The table below lists the change in volume per atom and substitution energy of 6 magnesium-doped crystals that contain aluminium, as calculated with SevenNet-0 in SevenNet.

| crystal | crystal structure | defect | change in volume (%) | substitution energy (eV) |
|---|---|---|---|---|
| GaAlP2 | P-4m2 | Mg-doped, cell of 32 atoms | 1.377 | 0.106 |
| MnAl2FeRh4 | P4/mmm | Mg-doped, cell of 32 atoms | 0.424 | -1.245 |
| AlGa2In2P5 | R3m | Mg-doped, cell of 30 atoms | -0.223 | -0.376 |
| AlP | wurtzite | Mg-doped, cell of 36 atoms | 1.218 | 0.469 |
| Al2In3SbAs4 | R3m | Mg-doped, cell of 30 atoms | 0.865 | -0.346 |
| Al | I4/mmm | Mg-doped, cell of 36 atoms | 0.868 | 0.124 |

As a rule, though not without exceptions, the change in volume per atom is larger for those crystals whose substitution energy is higher. Exceptions do occur. For Mg-doped AlGa2In2P5, a substitution energy of -0.376 eV is found together with a change in volume per atom of -0.223 %, and for Mg-doped MnAl2FeRh4, a substitution energy of -1.245 eV together with a change in volume per atom of 0.424 %. Thus Mg-doped AlGa2In2P5 has the higher substitution energy, but its change in volume per atom is smaller. The change in volume per atom ranges from -0.223 % for Mg-doped AlGa2In2P5 to 1.377 % for Mg-doped GaAlP2. Neutral defects are considered, and the energies are referred to the pure elements as the source and sink of atoms.